A comparison of volume per atom, density and lattice parameter c among crystals of space group P422

The table below lists the volume per atom, density and lattice parameter c of 8 crystals of space group P422, calculated with PET-OMAD-S in UPET 0.3.1. Unlike the other columns, the mean atomic mass comes from the formula alone, not from the calculations.

| crystal | volume per atom (Å³) | density (g/cm³) | c (Å) | mean atomic mass (u) |
|---|---|---|---|---|
| TaNbTe8 | 28.767 | 7.5 | 6.803 | 129.47 |
| K3NaIn4Te8 | 32.449 | 5.2 | 7.237 | 101.27 |
| V2BiSbO8 | 12.120 | 6.4 | 4.762 | 46.72 |
| TaNbSe8 | 21.958 | 6.8 | 6.361 | 90.56 |
| ZrHfTi2O8 | 10.318 | 6.6 | 4.847 | 41.12 |
| LiAuRh2Pb8 | 22.880 | 12.5 | 5.722 | 172.28 |
| ZrMoTe8 | 28.975 | 6.9 | 6.920 | 120.80 |
| ZrHfGe2O8 | 10.172 | 7.4 | 4.681 | 45.25 |

At the two ends of the lattice parameter c range stand K3NaIn4Te8, at the top with 7.237 Å, and ZrHfGe2O8, at the bottom with 4.681 Å. Where the lattice parameter c is larger, the volume per atom is usually larger too.

Compare TaNbSe8 and LiAuRh2Pb8. The lattice parameter c of TaNbSe8 (6.361 Å) is larger than that of LiAuRh2Pb8 (5.722 Å), but the volume per atom of TaNbSe8 (21.958 Å³) is smaller than that of LiAuRh2Pb8 (22.880 Å³). Mean lattice parameter c: 4.763 Å for the 3 crystals that contain oxygen, 6.609 Å for all others.